Below are 11 crystals that contain antimony. Their effective hole mass and Poisson's ratio come from PBEsol calculations carried out in VASP.

| crystal | structure | hole mass (mₑ) | Poisson's ratio |
|---|---|---|---|
| Al8Sb4As3P | C2 | 0.238 | 0.2731 |
| InAlSb2 | P-4m2 | 0.079 | 0.2827 |
| Al3InSb2As2 | Pmm2 | 0.124 | 0.2793 |
| B3SbAs2 | Imm2 | 0.226 | 0.1632 |
| Al4GaSb2As3 | I-4m2 | 0.178 | 0.2686 |
| CaAlSbO | P6_3mc | 0.290 | 0.2560 |
| Al4Bi2SbAs | P-4m2 | 0.072 | 0.2758 |
| Nb2Fe2SbAs | P-4m2 | 0.994 | 0.2918 |
| Al2GaSb2As | Imm2 | 0.123 | 0.2657 |
| Al4SbAs2P | Pmm2 | 0.345 | 0.2739 |
| Al5Sb3AsP | Cm | 0.319 | 0.2728 |

No clear link between effective hole mass and Poisson's ratio can be seen in these values. The Poisson's ratio ranges from 0.1632 for B3SbAs2 to 0.2918 for Nb2Fe2SbAs.